Computed band gaps across crystals that contain tellurium

Below you'll find band gaps of 9 crystals that contain tellurium, as calculated with TASK in VASP. All calculations start from structures already relaxed with r2SCAN. Keep in mind that the mean atomic mass is simply worked out from the formula.

| crystal | structure | band gap (eV) | mean atomic mass (u) |
|---|---|---|---|
| Pt3SnTe8 | P2/m | 0.0 | 143.7 |
| Ag2HgSnTe4 | Amm2 | 0.0 | 130.7 |
| ZrRuTe | half-Heusler | 1.7 | 106.6 |
| Ga2Te3 | Imm2 | 1.0 | 104.4 |
| ZnCdTeSe | Pmm2 | 1.8 | 96.1 |
| Zn5Te4Se | Cm | 2.5 | 91.6 |
| Zn3Hg2TeS4 | R3m | 0.0 | 85.3 |
| ZnBeTeSe | Pmm2 | 2.7 | 70.2 |
| WTeO6 | R-3 | 2.7 | 50.9 |

There is a tendency for band gap and mean atomic mass to move in opposite directions: where the band gap is larger, the mean atomic mass is usually lower. Not every crystal follows the trend. For ZrRuTe the band gap is 1.7 eV, larger than the 0.0 eV of Zn3Hg2TeS4, and still its mean atomic mass (106.6 u) is higher than that of Zn3Hg2TeS4 (85.3 u). If you take the 3 crystals that contain selenium, their band gap averages 2.3 eV, while the rest come to 0.9 eV.